**The lattice parameter a, minimum direct gap and density of crystals of space group P2/m that contain bromine**

The 9 crystals of space group P2/m that contain bromine in the table below were calculated with PBE+D3(BJ) in VASP 6.6.1, and for each we give the lattice parameter a, minimum direct gap and density.

| crystal | a (Å) | minimum direct gap (eV) | density (g/cm³) |
|---|---|---|---|
| GaCuBr4 | 6.1007 | 0.42 | 5.07 |
| TaSbBr8 | 6.1538 | 0.42 | 5.00 |
| ScAgBr4 | 6.2026 | 1.35 | 4.64 |
| TaBiBr8 | 6.2056 | 0.63 | 5.35 |
| AgSbBr4 | 6.2419 | 1.40 | 5.05 |
| MgZnBr4 | 6.2441 | 3.40 | 4.40 |
| CaCdBr4 | 6.2880 | 2.99 | 4.30 |
| Al2PBrCl2 | 6.6562 | 1.93 | 2.49 |
| Mg2Br3Cl | 8.9420 | 4.61 | 3.53 |

Crystals with a larger lattice parameter a tend to have a larger minimum direct gap as well, though not necessarily without exceptions. Compare Al2PBrCl2 and MgZnBr4. Al2PBrCl2 has the larger lattice parameter a, 6.6562 Å against 6.2441 Å, yet the minimum direct gap of Al2PBrCl2, at 1.93 eV, is smaller than the 3.40 eV of MgZnBr4. TaSbBr8 and MgZnBr4 have almost the same lattice parameter a (6.1538 Å and 6.2441 Å) but a clearly different minimum direct gap: 0.42 eV against 3.40 eV.